# The band gaps of crystals of space group P-43m

Calculations with PBE, performed in Quantum ESPRESSO 7.5, provide the band gaps of 10 crystals of space group P-43m, which are shown in the table. Before these calculations, the structures had been relaxed with PBEsol. The mean atomic mass is not a result of the calculations. It follows directly from the chemical formula.

```
crystal     band gap (eV)  mean atomic mass (u)
Ta3SiGe4             0.00                 107.7
In4SbAs3             0.00                 100.7
AlGa3Sb4             0.32                  90.4
NaHfCu3Se4           1.30                  78.7
Si7Sn                0.19                  39.4
Si7C                 0.00                  26.1
ZrNF                 2.58                  41.4
Ti3SiGe4             0.00                  57.8
Cd4SeS3              0.94                  78.1
Cd4TeSe3             0.51                 101.8
```

The band gap does not follow the mean atomic mass in any evident way here. Of the crystals listed, 4 contain silicon. Their mean band gap is 0.05 eV, while the mean for all others is 0.94 eV.